Table of band gap, elastic constant C12 and Poisson's ratio for crystals that contain oxygen

The table lists 8 crystals that contain oxygen. For each, it gives the band gap, elastic constant C12 and Poisson's ratio. The values were calculated with PBEsol in VASP.

```
crystal           structure  band gap (eV)  C12 (GPa)  Poisson's ratio
Li3NbO8               I-42m           2.44      34.16           0.2753
SrHf2CdO6             Fm-3m           0.00      82.87           0.2845
Sr2GaSbO6             Fm-3m           1.02     106.23           0.2518
La2TiPbO6               R-3           2.03     109.37           0.3216
AlInO3     cubic perovskite           0.00     145.49           0.3020
NiO                    R-3m           0.71     165.71           0.3451
CoPtO2                 R-3m           0.00     173.43           0.3218
ZrO2               P4_2/nmc           3.98     223.36           0.3221
```

The Poisson's ratio was almost equal for CoPtO2 (0.3218) and ZrO2 (0.3221). The band gap was not: 0.00 eV and 3.98 eV. Poisson's ratio and band gap showed no clear relation in this table.

The band gaps here came from PBEsol. Such gaps are usually smaller than measured ones.